I calculated the Fermi velocities of 6 crystals of two elements with LDA in Elk 10.4.9, and the table below lists the results. All geometries come from an earlier relaxation with rev-vdW-DF2. The mean atomic mass is fixed by the formula, so it is not part of the calculated results.

```
crystal	mean Fermi velocity (×10⁵ m/s)	mean atomic mass (u)
GaAs (P6_3/mmc)	4.00	72
ZnS (rock salt)	4.09	49
Ca2N (R-3m)	4.49	31
PbP (P-3m1)	7.32	119
Ge2C (I4/mmm)	8.75	52
SiGe2 (I4/mmm)	11.05	58
```

There is no clear trend linking the Fermi velocity to the mean atomic mass across these rows. The Fermi velocity of SiGe2, 11.05 ×10⁵ m/s, is the highest Fermi velocity here, while that of GaAs, 4.00 ×10⁵ m/s, is the lowest Fermi velocity.